The table below lists the gap between filled and empty levels, outward shift of the neighbours and maximum shift of a host atom of 10 point defects in crystals that contain oxygen, as they were calculated with r2SCAN in VASP.

| crystal | crystal structure | defect | gap between filled and empty levels (eV) | mean outward shift of neighbours (Å) | max. shift of a host atom (Å) |
|---|---|---|---|---|---|
| MgZn4O5 | R-3m | Mg vacancy, cell of 39 atoms | 0.0 | 0.1 | 0.151 |
| MnCO3 | R-3c | Mn vacancy, cell of 39 atoms | 0.0 | 0.2 | 0.313 |
| TaNb3Al4O16 | Immm | Al vacancy (site 2 of 2), cell of 23 atoms | 0.0 | 0.2 | 0.355 |
| Hf2N2O | I4/mmm | N vacancy, cell of 24 atoms | 0.0 | 0.1 | 0.066 |
| HfTiO4 | P2_12_12 | O vacancy (next to 2 Hf and 1 Ti), cell of 23 atoms | 0.4 | 0.0 | 0.116 |
| Zr3TiO8 | I-42m | O vacancy (3-fold site), cell of 23 atoms | 0.7 | 0.0 | 0.200 |
| ZrHf3O8 | P-42m | Hf vacancy (site 2 of 2), cell of 23 atoms | 1.0 | 0.0 | 0.268 |
| MgZn2O3 | R3 | O vacancy (site 4 of 4), cell of 23 atoms | 2.0 | -0.2 | 0.255 |
| AlGaIn2O6 | P-6m2 | Ga-on-In antisite, cell of 30 atoms | 2.3 | -0.1 | 0.134 |
| Na2SiO3 | Cmc2_1 | O vacancy (4-fold site), cell of 35 atoms | 4.1 | -0.2 | 0.295 |

The outward shift of the neighbours and the gap between filled and empty levels largely ran against each other: a larger outward shift of the neighbours usually came with a smaller gap between filled and empty levels. One exception was the Ga-on-In antisite in AlGaIn2O6: its outward shift of the neighbours was larger than that of the O vacancy in MgZn2O3 (-0.1 Å against -0.2 Å), yet its gap between filled and empty levels, 2.3 eV, was larger than the 2.0 eV of the O vacancy in MgZn2O3.